**Computed band gaps for a set of crystals that contain aluminium**

For 7 crystals that contain aluminium, the band gaps were calculated with r2SCAN+D3(BJ), using GPAW 26.7.0, and are listed below. Structural relaxation was done in advance, with PBE+D3(BJ). The calculations do not determine the mean atomic mass, which the formula gives.

```
crystal          band gap (eV)  mean atomic mass (u)
AlB5As6 (Amm2)           0.000                    44
Al2BiSb (P4mm)           0.000                    96
AlCuBr4 (Cmmm)           0.878                    68
Al2SeS (P2_1/m)          1.798                    41
AlCuBr2Cl2 (Cm)          2.010                    54
AlHO2 (Pmmn)             5.852                    15
AlHO2 (Pmn2_1)           6.864                    15
```

Ordering the crystals by mean atomic mass shows that the band gap is generally smaller where the mean atomic mass is higher. Compared with AlB5As6, AlCuBr4 has a higher mean atomic mass (68 u against 44 u) but a band gap that is larger (0.878 eV against 0.000 eV). This pair runs against the tendency.